We ran PBEsol calculations in Quantum ESPRESSO on 8 point defects in crystals that contain arsenic, and what you see in the table are the resulting maximum gap near the Fermi level and substitution energy.

\begin{tabular}{lrrrr}
\hline
crystal & crystal structure & defect & max. gap near the Fermi level (eV) & substitution energy (eV) \\
\hline
CoAsS & P2\_13 & Sb-doped, cell of 24 atoms & 0.780 & 0.6 \\
AlGa2AsP2 & P3m1 & Se-doped, cell of 24 atoms & 1.287 & 0.2 \\
Tl3AsS3 & R3m & Si-doped, cell of 28 atoms & 0.655 & -0.2 \\
Al4GaAs5 & Imm2 & S-doped, cell of 30 atoms & 1.284 & 0.1 \\
AlGa2As3 & I-4m2 & Si-doped, −1.2\% biaxial strain in the (001) plane, cell of 30 atoms & 0.775 & 1.4 \\
Al2Ga2SbAs3 & C2 & P-doped, cell of 32 atoms & 0.769 & -0.2 \\
VZn2AsO7 & Cm & Br-doped, cell of 33 atoms & 1.935 & 3.0 \\
K2SnAs2S6 & P-3 & Cd-doped, cell of 33 atoms & 1.362 & 0.9 \\
\hline
\end{tabular}

A crystal with a higher substitution energy here usually also has a larger maximum gap near the Fermi level, though it isn't a strict rule. If you compare Si-doped AlGa2As3 with Se-doped AlGa2AsP2, it goes against the trend. Si-doped AlGa2As3 has the higher substitution energy (1.4 eV against 0.2 eV), and still its maximum gap near the Fermi level (0.775 eV) is smaller than that of Se-doped AlGa2AsP2 (1.287 eV). These are neutral defects. Their energies are given for exchanging atoms with the pure elements.